For 9 crystals with the cubic perovskite structure I calculated the minimum direct gaps with PW91, using PySCF, and collected the results in the table below. The crystal structures were relaxed beforehand with PBE, not with the method used for these values. The mean atomic mass isn't a calculated result. It follows directly from the chemical formula.

| crystal | minimum direct gap (eV) | mean atomic mass (u) |
|---|---|---|
| CsMgF3 | 6.650 | 43 |
| HfPbO3 | 2.460 | 87 |
| RbMgF3 | 7.099 | 33 |
| HfGeO3 | 1.903 | 60 |
| MgAgF3 | 2.655 | 38 |
| KMgF3 | 7.312 | 24 |
| PbTiO3 | 1.667 | 61 |
| TlPbI3 | 1.292 | 158 |
| SrHfO3 | 4.183 | 63 |

Of all the entries, TlPbI3 has the smallest minimum direct gap (1.292 eV), while KMgF3 has the largest (7.312 eV). There is a general tendency for the mean atomic mass to be lower when the minimum direct gap is larger, but it is a tendency, not a strict rule. Compare HfPbO3 with PbTiO3. Although HfPbO3 has the larger minimum direct gap, 2.460 eV against 1.667 eV, its mean atomic mass of 87 u is higher than that of PbTiO3, 61 u. The 4 crystals that contain fluorine have a mean minimum direct gap of 5.929 eV, and the rest have a mean of 2.301 eV.